This section looks at 13 crystals that contain fluorine. For each of them, the longitudinal speed of sound, transverse speed of sound, minimum optical phonon frequency and density were calculated with PBEsol, using the unnamed plane-wave code.

```
crystal                    longitudinal speed of sound (km/s)  transverse speed of sound (km/s)  min. optical phonon at Γ (cm⁻¹)  density (g/cm³)
Na3CrF6 (P-31c)                                         4.695                               2.5                             64.8            2.865
RbPF6 (R-3)                                             2.614                               1.4                             26.6            3.229
LuSc2F9 (Cmmm)                                          6.420                               3.4                             16.4            3.493
Sr2ClF3 (R3m)                                           4.281                               2.2                             67.2            3.784
SrZnF4 (Cmc2_1)                                         4.778                               2.4                             63.7            4.645
Ca2CdSe2F2 (P-4m2)                                      4.590                               2.5                             60.3            4.733
CoF2 (rutile)                                           5.861                               2.7                             76.3            4.738
Ba4ClF7 (Pm)                                            2.917                               1.4                             35.4            4.919
RbZnF3 (cubic perovskite)                               5.092                               2.8                            116.4            4.987
LuScF6 (P2/m)                                           5.375                               2.8                            -80.2            5.404
Sr2MnInO5F (Pmmm)                                       6.358                               3.5                           -231.3            5.778
La2SeNF (C2/m)                                          4.142                               2.2                             64.2            6.038
Nb2F (Fmmm)                                             5.617                               2.8                            123.0            7.298
```

On the whole, the transverse speed of sound tends to be higher where the longitudinal speed of sound is higher. An exception is CoF2: its longitudinal speed of sound is higher than that of RbZnF3 (5.861 km/s against 5.092 km/s), yet its transverse speed of sound is lower (2.7 km/s against 2.8 km/s).

Some of the phonon frequencies in the table are listed as negative numbers. These represent imaginary frequencies, and they show that the structure is not stable in the form given here.